## Calculated volume per atom and density across crystals of space group P4/mmm

For 7 crystals of space group P4/mmm, the table gives the volume per atom and density that CP2K yields at the PBEsol level. The formula alone fixes the mean atomic mass, so the calculations do not affect it.

| crystal | mean atomic mass (u) | volume per atom (Å³) | density (g/cm³) |
|---|---|---|---|
| CdSb | 117.09 | 28.04 | 6.935 |
| NaSb | 72.38 | 25.98 | 4.626 |
| In4CuPd | 104.87 | 21.21 | 8.211 |
| SrPdO2 | 56.51 | 14.15 | 6.632 |
| RbMg2TlF6 | 45.24 | 13.79 | 5.449 |
| Ba2TiTaO6 | 59.95 | 13.22 | 7.529 |
| BaAl2SnO6 | 40.60 | 11.05 | 6.103 |

A larger volume per atom tends to go with a higher mean atomic mass in this set. An exception is NaSb, whose volume per atom of 25.98 Å³ is larger than that of In4CuPd (21.21 Å³), while its mean atomic mass, 72.38 u, is lower than that of In4CuPd, 104.87 u.